# Calculated Poisson's ratio and Debye temperature of crystals that contain cobalt

The following 10 crystals that contain cobalt are shown with Poisson's ratio and Debye temperature. The calculations used PET-OMat-S and were run in UPET 0.3.1.

| crystal | structure | Poisson's ratio | elastic Debye temperature (K) |
|---|---|---|---|
| CoNiB2 | Amm2 | 0.3081 | 681.2 |
| Ti3Co3Si2Ge | P-62m | 0.2832 | 522.2 |
| ZrHfCo4Si4 | Cmmm | 0.2681 | 500.7 |
| Co4CuIrWMo | Pm | 0.2994 | 423.6 |
| Fe3Co4Pt | P4/mmm | 0.3363 | 379.1 |
| Mn2Co2SbAs | P-4m2 | 0.3128 | 363.7 |
| MgCdCo2O4 | P3m1 | 0.3917 | 320.4 |
| FeCo8Se8 | Fm-3m | 0.3139 | 316.6 |
| Fe3CoAg4Pt4 | Pmm2 | 0.3281 | 275.7 |
| ZnCo4Pb | P-6m2 | 0.3939 | 235.9 |

Of these crystals, CoNiB2 has the highest Debye temperature, at 681.2 K. ZnCo4Pb has the lowest Debye temperature, at 235.9 K. Crystals with a higher Debye temperature mostly have a lower Poisson's ratio. CoNiB2 and ZrHfCo4Si4 go against this. The Debye temperature of CoNiB2 is higher, 681.2 K against 500.7 K. Yet its Poisson's ratio is higher, 0.3081 against 0.2681.

Such calculations leave open whether the crystals can be made. Some of them have not gone beyond paper.